### Table of maximum atomic spin moment, density of states near the Fermi level and distance to the site's neighbours for point defects in crystals that contain copper

We computed the maximum atomic spin moment, density of states near the Fermi level and distance to the site's neighbours of 8 point defects in crystals that contain copper with PBEsol in the unnamed code. The values are listed below.

```json
[
  {"crystal": "Cr4InCuSe8", "crystal structure": "F-43m", "defect": "As-doped, cell of 28 atoms", "max. spin moment of an atom (μB)": 2.9, "DOS within 0.4 eV of the Fermi level (states/eV per atom)": 0.219, "mean distance to neighbours (Å)": 2.4236},
  {"crystal": "MnGaCu2Te4", "crystal structure": "I-4", "defect": "Ge-doped, cell of 32 atoms", "max. spin moment of an atom (μB)": 3.8, "DOS within 0.4 eV of the Fermi level (states/eV per atom)": 0.295, "mean distance to neighbours (Å)": 2.6577},
  {"crystal": "CuAu", "crystal structure": "P4/mmm", "defect": "Mn-doped, cell of 32 atoms", "max. spin moment of an atom (μB)": 3.9, "DOS within 0.4 eV of the Fermi level (states/eV per atom)": 0.310, "mean distance to neighbours (Å)": 2.7443},
  {"crystal": "Cu3Sn", "crystal structure": "P6_3/mmc", "defect": "5.56% Mn", "max. spin moment of an atom (μB)": 3.3, "DOS within 0.4 eV of the Fermi level (states/eV per atom)": 0.320, "mean distance to neighbours (Å)": 2.6949},
  {"crystal": "LuCu2O4", "crystal structure": "I4_1/a", "defect": "Zn-doped, cell of 28 atoms", "max. spin moment of an atom (μB)": 0.3, "DOS within 0.4 eV of the Fermi level (states/eV per atom)": 0.343, "mean distance to neighbours (Å)": 1.9885},
  {"crystal": "ZnCu7", "crystal structure": "P2/m", "defect": "Fe-doped, cell of 32 atoms", "max. spin moment of an atom (μB)": 2.3, "DOS within 0.4 eV of the Fermi level (states/eV per atom)": 0.365, "mean distance to neighbours (Å)": 2.5413},
  {"crystal": "NiCuS2", "crystal structure": "P3m1", "defect": "Mn-doped, cell of 36 atoms", "max. spin moment of an atom (μB)": 2.8, "DOS within 0.4 eV of the Fermi level (states/eV per atom)": 0.480, "mean distance to neighbours (Å)": 2.2689},
  {"crystal": "CoCu4", "crystal structure": "C2/m", "defect": "12.5% Ni", "max. spin moment of an atom (μB)": 1.5, "DOS within 0.4 eV of the Fermi level (states/eV per atom)": 0.794, "mean distance to neighbours (Å)": 2.4946}
]
```

At the two ends of the range in distance to the site's neighbours are Mn-doped CuAu, with 2.7443 Å, and Zn-doped LuCu2O4, with 1.9885 Å. Looking down the table, one sees that the maximum atomic spin moment mostly follows the distance to the site's neighbours: crystals with a larger distance to the site's neighbours usually have a larger maximum atomic spin moment. A comparison of Fe-doped ZnCu7 with As-doped Cr4InCuSe8 runs against this tendency: Fe-doped ZnCu7 has a larger distance to the site's neighbours (2.5413 Å against 2.4236 Å), and yet its maximum atomic spin moment, 2.3 μB, is smaller than the 2.9 μB of As-doped Cr4InCuSe8.